The following table collects the calculated density of states near the Fermi level, density and Fermi velocity of 14 crystals of two elements. The calculations were carried out in VASP 6.6.1 at the LAK level.

| crystal | DOS within 0.2 eV of the Fermi level (states/eV per atom) | density (g/cm³) | mean Fermi velocity (×10⁵ m/s) |
|---|---|---|---|
| VN (zinc blende) | 1.051 | 4.854 | 2.46 |
| AlNi3 (Fm-3m) | 0.728 | 7.354 | 3.00 |
| LuHf (WC type) | 1.098 | 11.162 | 3.06 |
| Mo2N (R-3m) | 0.540 | 9.207 | 3.84 |
| TiZn3 (Cu3Au type) | 0.743 | 6.655 | 3.87 |
| NiRu (R-3m) | 1.164 | 10.415 | 4.13 |
| ZrHf (WC type) | 0.680 | 9.289 | 4.19 |
| Ni3Sn (Fm-3m) | 0.724 | 9.252 | 4.58 |
| YGa2 (P6/mmm) | 0.363 | 5.872 | 6.97 |
| YTe (rock salt) | 0.587 | 5.893 | 7.91 |
| ZrP (rock salt) | 0.457 | 5.352 | 8.14 |
| AlCu3 (Fm-3m) | 0.265 | 7.168 | 12.01 |
| BeAl (WC type) | 0.363 | 2.370 | 12.58 |
| ZnAl3 (Cu3Au type) | 0.337 | 3.832 | 15.31 |

Crystals with a higher Fermi velocity tend to have a lower density of states near the Fermi level. Of NiRu and AlNi3, it is NiRu that has the higher Fermi velocity (4.13 ×10⁵ m/s, against 3.00 ×10⁵ m/s for AlNi3). Its density of states near the Fermi level, however, is higher: 1.164 states/eV per atom against 0.728 states/eV per atom.